The table lists band gaps for 9 crystals of two elements, calculated with LDA (VWN)+SOC in FLEUR. The calculations used structures previously relaxed with PBE. The mean atomic mass is derived from the composition alone, not from the calculations.

| crystal | structure | band gap (eV) | mean atomic mass (u) |
|---|---|---|---|
| MgS | rock salt | 2.506 | 28 |
| CeO2 | fluorite | 1.760 | 57 |
| SiGe | zinc blende | 0.471 | 50 |
| SrH2 | fluorite | 0.432 | 30 |
| TiGe | zinc blende | 0.163 | 60 |
| CdS | rock salt | 0.000 | 72 |
| GeSn | zinc blende | 0.000 | 96 |
| GeSn | NiAs type | 0.000 | 96 |
| CeN | rock salt | 0.000 | 77 |

The 4 crystals that contain germanium have a mean band gap of 0.159 eV, the others one of 0.940 eV. Crystals with a higher mean atomic mass mostly have a smaller band gap. The trend breaks for CeO2 and SrH2. Although the mean atomic mass of CeO2 is higher, at 57 u against 30 u, its band gap of 1.760 eV is larger than the 0.432 eV of SrH2.